Mean nearest-neighbour distance and formation energy for a set of crystals that contain carbon

The table below lists mean nearest-neighbour distance and formation energy for 10 crystals that contain carbon. All values were calculated with r2SCAN in VASP.

```
crystal     structure  mean nearest-neighbour distance (Å)  formation energy (eV/atom)
HfTa2C3          P2/m                                2.247                      -0.903
ZrTa6C7          C2/m                                2.227                      -0.786
Ag2CO3       P6_3/mmc                                1.698                      -0.771
TaNbCrMoC2       P3m1                                2.098                      -0.303
TaSi5C6          P3m1                                1.908                      -0.217
HfTi3C4          Pmmm                                2.156                      -0.193
WMoC           Pca2_1                                2.103                      -0.107
Si5Ge2Sn2C         Cm                                2.242                       0.185
WSiC2              Cm                                1.910                       0.261
Ge3Sn2C3         P3m1                                2.005                       0.676
```

The formation energy ranges from -0.903 eV/atom for HfTa2C3 to 0.676 eV/atom for Ge3Sn2C3. The mean nearest-neighbour distance does not follow the formation energy in any obvious way here.